Here we collect 8 films that contain selenium. For each, the minimum direct gap, electron affinity and ionisation energy were calculated with PBE0@PBE, using GPAW 26.7.0. All structures had first been relaxed with LDA, and the calculations were then done on those structures.

| crystal | crystal structure | film | minimum direct gap (eV) | electron affinity (eV) | ionisation energy (eV) |
|---|---|---|---|---|---|
| Si4SeO7(110) | – | 12 Å, Se at the surface | 4.6 | 3.2 | 7.8 |
| GeSe2(010) | Fdd2 | 9.7 Å | 3.1 | 3.7 | 6.8 |
| MgZn2SeS2(010) | – | 12 Å, Se at the surface | 4.1 | 2.6 | 6.7 |
| Ge3Se2O4(101) | – | 7 Å, Se at the surface | 2.1 | 4.0 | 6.0 |
| ZnCd2Te2Se(010) | Imm2 | 4.3 Å | 3.1 | 2.9 | 6.0 |
| NaAlSeS(11-20) | R3m | 5.4 Å | 3.4 | 2.2 | 5.6 |
| Li2Bi2Se3S(100) | Imm2 | 11.2 Å | 2.0 | 3.5 | 5.5 |
| Bi2SeO2(101) | I4/mmm | 11.0 Å | 2.8 | 2.6 | 5.4 |

The highest ionisation energy in the table belongs to Si4SeO7(110) (7.8 eV). The lowest ionisation energy belongs to Bi2SeO2(101) (5.4 eV). There is a general tendency for the minimum direct gap to be larger in crystals whose ionisation energy is higher. An exception appears with GeSe2(010) and NaAlSeS(11-20). The minimum direct gap of GeSe2(010) is smaller (3.1 eV, against 3.4 eV for NaAlSeS(11-20)), even though GeSe2(010) has the higher ionisation energy (6.8 eV, against 5.6 eV).